## Computed lattice parameter a, minimum optical phonon frequency, lattice parameter b and density, crystals of space group Cmcm

The following table holds calculated lattice parameter a, minimum optical phonon frequency, lattice parameter b and density for 7 crystals of space group Cmcm. We run all calculations with rev-vdW-DF2 in VASP.

| crystal | a (Å) | min. optical phonon at Γ (cm⁻¹) | b (Å) | density (g/cm³) |
|---|---|---|---|---|
| InBr | 4.51 | 23.13 | 12.3387 | 5.023 |
| TlCl | 4.19 | 21.69 | 12.0005 | 6.598 |
| SnS | 4.09 | -72.23 | 11.5148 | 5.190 |
| SnSe | 4.26 | -44.79 | 11.7586 | 6.129 |
| PbSe | 4.28 | 29.97 | 11.9875 | 8.280 |
| InCl | 4.28 | 28.34 | 12.1681 | 4.280 |
| Ge2O3 | 2.88 | -45.33 | 10.7099 | 5.470 |

Of all crystals in the table, PbSe has the highest minimum optical phonon frequency (29.97 cm⁻¹) and SnS the lowest (-72.23 cm⁻¹). Crystals with a higher minimum optical phonon frequency mostly have a larger lattice parameter a as well. Compare PbSe with InBr: PbSe has the higher minimum optical phonon frequency, 29.97 cm⁻¹ against 23.13 cm⁻¹, while its lattice parameter a of 4.28 Å is smaller than the 4.51 Å of InBr. With -44.79 cm⁻¹ and -45.33 cm⁻¹, SnSe and Ge2O3 hardly differ in minimum optical phonon frequency. Their lattice parameters a, 4.26 Å and 2.88 Å, differ clearly.

The table reports imaginary phonon frequencies with a minus sign, so a negative entry tells us that this form of the structure is not stable.